Point defects in crystals that contain carbon, maximum atomic spin moment and maximum gap near the Fermi level from calculation

We report calculated maximum atomic spin moment and maximum gap near the Fermi level for 8 point defects in crystals that contain carbon. Calculations used LAK in VASP. Input structures were relaxed with r2SCAN in a separate step.

| crystal | crystal structure | defect | max. spin moment of an atom (μB) | max. gap near the Fermi level (eV) |
|---|---|---|---|---|
| K2CO3 | C2/c | 25% B | 0.3 | 3.85 |
| CO2 | P4_12_12 | 25% Sb | 0.2 | 2.69 |
| NiCO3 | R-3c | O interstitial, cell of 41 atoms | 1.7 | 2.34 |
| Hf2CN4 | P-3m1 | Bi-doped, cell of 28 atoms | 0.1 | 2.31 |
| SiC | zinc blende | 6.25% V | 1.0 | 1.66 |
| CN | Pnnm | As-doped, cell of 32 atoms | 0.2 | 1.38 |
| HfSiC2 | P3m1 | As-doped, cell of 32 atoms | 0.2 | 0.50 |
| Hf2Si3C5 | R3m | V-doped, cell of 30 atoms | 0.6 | 0.45 |

No correlation between maximum atomic spin moment and maximum gap near the Fermi level can be identified from these values. Among the listed crystals, maximum gap near the Fermi level is largest for K2CO3 with 25% B (3.85 eV) and smallest for V-doped Hf2Si3C5 (0.45 eV). The 3 crystals that contain oxygen have a mean maximum gap near the Fermi level of 2.96 eV, against 1.26 eV for the remainder.